For 15 crystals that contain oxygen, we calculated the densities with PBE, using the unnamed code, and the results are collected in the table below. The mean atomic mass listed here is fixed by the formula and is therefore not an outcome of the calculations.

```
crystal            structure  mean atomic mass (u)  density (g/cm³)
InCu3O3                P-6m2                    50              6.2
Zr3SiO                  R-3m                    64              6.2
In5O                    R-3m                    98              6.8
Be3Se2O                P-62m                    33              2.1
HfSn3O8               I4/mmm                    55              8.1
Mg3CdSe2O2             P-4m2                    47              4.2
Ca3O2                   R-3m                    30              2.7
LuYO                   P-3m1                    93              6.7
MgO                rock salt                    20              3.5
Cd3SnO                  P4mm                    94              7.5
Cd5O2                  P-3m1                    85              7.9
PbO2                    Aea2                    80              7.3
SrGeO3      cubic perovskite                    42              6.0
HfSnO4                  Cmmm                    60              7.8
GdO                     Imm2                    87              7.3
```

The values of the density span from 2.1 g/cm³, found for Be3Se2O, to 8.1 g/cm³, found for HfSn3O8. Crystals with a higher mean atomic mass tend to have a higher density as well. The trend does not hold for In5O and HfSn3O8. Although the mean atomic mass of In5O, 98 u, is higher than that of HfSn3O8, 55 u, its density is lower, at 6.8 g/cm³ against 8.1 g/cm³. The atoms of In5O take up more space than those of HfSn3O8, at 24.1 Å³ compared with 11.3 Å³, and this outweighs their greater mass, making In5O the less dense crystal. Of the entries, 3 crystals contain tin, and their mean density is 7.8 g/cm³, whereas the remaining crystals average 5.6 g/cm³.